Calculated Debye temperature and shear modulus of crystals that contain indium

Calculations with PBE+D3(BJ) in SIESTA 5.4.2 provide the Debye temperature and shear modulus of 8 crystals that contain indium, which are set out in the table below. It should be kept in mind that the mean atomic mass is determined by the formula and is not an outcome of the calculations.

```
crystal,structure,elastic Debye temperature (K),mean atomic mass (u),shear modulus (GPa)
AlGaIn2O6,P-6m2,523,42.2,76.42
Sr2InSbO6,P4/mmm,422,50.8,55.98
InBAsP,R3m,375,57.9,45.75
Ba2InSbO6,P4/mmm,453,60.7,77.11
GaInAsN,I2_12_12_1,316,68.4,38.26
InBSbP,R3m,349,69.6,46.09
ZnIn4HgS8,F-43m,226,70.1,18.68
AlGa2In2Sb5,Imm2,228,100.5,25.07
```

The highest shear modulus in the table is found for Ba2InSbO6, namely 77.11 GPa, and the lowest for ZnIn4HgS8, namely 18.68 GPa. The Debye temperature and the shear modulus broadly move together in this set, so that crystals with a higher Debye temperature mostly show a higher shear modulus as well. An exception can be seen in AlGaIn2O6 compared with Ba2InSbO6, since AlGaIn2O6 has a higher Debye temperature (523 K as opposed to 453 K) but a lower shear modulus (76.42 GPa as opposed to 77.11 GPa). The 3 crystals that contain oxygen have a mean shear modulus of 69.84 GPa, while the remaining ones have a mean of 34.77 GPa.